Computed mean nearest-neighbour distance and density across elemental crystals

For 11 elemental crystals I computed the mean nearest-neighbour distance and density with HISS in the unnamed code, and the results are collected in the table below.

```
crystal	mean nearest-neighbour distance (Å)	density (g/cm³)
Ti (hcp)	2.8613	4.652
Nb (bcc)	2.8514	8.645
Ta (Fd-3m)	2.8509	16.267
Nb (Fd-3m)	2.8505	8.356
Al (hcp)	2.8344	2.766
Pt (I4/mmm)	2.7023	21.398
Rh (fcc)	2.6651	12.767
Ir (I4/mmm)	2.6216	22.330
Ru (hcp)	2.6073	12.898
Fe (hcp)	2.3338	9.906
C (diamond)	1.5277	3.633
```

The mean nearest-neighbour distance spans from 1.5277 Å for C up to 2.8613 Å for Ti. There is no obvious connection between the density and the mean nearest-neighbour distance across these crystals.